# Comparing band gaps among crystals that contain oxygen

For 11 crystals that contain oxygen, the band gaps were computed with TPSS. The program used was VASP. The table summarises the results. These calculations start from crystal structures that had been relaxed with PBEsol. The mean atomic mass given in the table is not a result of the calculations. It follows directly from the chemical formula.

| crystal | structure | band gap (eV) | mean atomic mass (u) |
|---|---|---|---|
| SiGeO4 | P2_1 | 4.6 | 27.5 |
| Si2GeSnO8 | Cmm2 | 2.6 | 31.3 |
| ZrO2 | P4_2/nmc | 4.2 | 41.1 |
| Zr2HfTiO8 | C222 | 3.1 | 44.7 |
| WMoO6 | P4/n | 0.8 | 47.0 |
| HfTi2TaO8 | Cmmm | 0.0 | 48.6 |
| NaLiTa2O6 | Cmmm | 2.4 | 48.8 |
| TaNbO5 | P2/m | 2.8 | 50.6 |
| La2CoO4 | Cmce | 0.0 | 57.2 |
| La4B2N2O3 | Cm | 0.0 | 59.4 |
| Cu3AuO2 | R-3m | 0.0 | 69.9 |

A similar mean atomic mass does not imply a similar band gap, as HfTi2TaO8 (48.6 u, 0.0 eV) and NaLiTa2O6 (48.8 u, 2.4 eV) show. The table suggests an inverse connection between mean atomic mass and band gap. Crystals with a higher mean atomic mass usually show a smaller band gap. The tendency does not hold for every pair. Compare TaNbO5 and WMoO6: TaNbO5 has the higher mean atomic mass (50.6 u against 47.0 u), while its band gap is larger (2.8 eV against 0.8 eV).

It should be kept in mind that such calculations cannot show whether every one of these crystals can be made, and some of them exist only on paper.